The table below lists the ionisation energy, surface energy, mean nearest-neighbour distance and minimum direct gap of 10 films that contain phosphorus, all calculated with HSE06 in the unnamed code.

```
crystal         crystal structure    film  ionisation energy (eV)  surface energy (J/m²)  mean nearest-neighbour distance (Å)  minimum direct gap (eV)
ZnP2(100)                  Pna2_1   4.6 Å                    5.39                  0.530                                 2.22                      2.6
AlSiP3(001)                  Pnma   9.1 Å                    5.59                  0.736                                 2.24                      1.2
LaZnPO(101)                P4/nmm   3.6 Å                    4.30                  0.672                                 2.29                      2.6
CdSiP2(110)                 I-42d  10.0 Å                    5.89                  0.777                                 2.30                      1.8
ZnAlPS(11-20)                 R3m  13.4 Å                    6.34                  0.732                                 2.31                      2.8
Ag3PSe4(100)               Pmn2_1   7.8 Å                    6.03                  0.176                                 2.36                      2.5
Cd2SiSnP4(100)                I-4   5.8 Å                    5.04                  0.743                                 2.36                      1.6
MgZn2P2(11-20)              P-3m1   5.9 Å                    5.31                  0.884                                 2.45                      1.3
In4AsP3(11-20)               P3m1   6.3 Å                    5.81                  0.607                                 2.54                      1.9
Sr2ZnAsP(110)              Cmc2_1  12.2 Å                    2.98                  0.901                                 2.64                      1.3
```

On the whole, a larger minimum direct gap goes with a lower surface energy in this table. ZnAlPS(11-20) and Ag3PSe4(100) run against this tendency: the minimum direct gap of ZnAlPS(11-20) is larger (2.8 eV against 2.5 eV), yet its surface energy is higher (0.732 J/m² against 0.176 J/m²). Likewise, CdSiP2(110) has a larger minimum direct gap than AlSiP3(001) (1.8 eV versus 1.2 eV), while its surface energy is higher, with 0.777 J/m² for CdSiP2(110) against 0.736 J/m² for AlSiP3(001). Averaged over the 3 crystals that contain silicon, the minimum direct gap is 1.5 eV. For the remaining crystals the mean is 2.1 eV.